### Calculated volume per atom and density of states near the Fermi level of crystals of space group Pmmn

The table below lists the volume per atom and density of states near the Fermi level of 17 crystals of space group Pmmn, all of which were calculated with r2SCAN in the unnamed plane-wave code.

| crystal | volume per atom (Å³) | DOS within 0.2 eV of the Fermi level (states/eV per atom) |
|---|---|---|
| Ti3Sn | 17.8 | 1.03 |
| AlAg | 16.3 | 0.22 |
| Zr2SiC | 16.3 | 0.23 |
| Hf2SiC | 15.7 | 0.21 |
| Ti3Si | 15.4 | 0.68 |
| Cu3Sb | 14.6 | 0.26 |
| Ta2SiC | 14.0 | 0.47 |
| Cu3Sn | 14.0 | 0.26 |
| NiPtGe | 13.9 | 0.47 |
| Ti2SiC | 13.2 | 0.34 |
| Zr2CN | 12.6 | 0.21 |
| VCu3 | 11.9 | 0.50 |
| ZrHfN2 | 11.8 | 0.22 |
| Ni3Mo | 11.5 | 0.75 |
| NiSi | 11.3 | 0.25 |
| Nb2CN | 11.0 | 0.39 |
| RuB2 | 9.0 | 0.19 |

There is no clear link between the volume per atom and the density of states near the Fermi level in the data collected here. The two ends of the range of volume per atom are Ti3Sn, with the largest volume per atom of 17.8 Å³, and RuB2, with the smallest volume per atom of 9.0 Å³. The series Ti2SiC 13.2 Å³, Zr2SiC 16.3 Å³, Hf2SiC 15.7 Å³ shows no steady trend in volume per atom as one element is replaced by the next one down its group. The mean volume per atom of the other crystals is 13.1 Å³, while the 3 that contain titanium reach a mean of 15.5 Å³.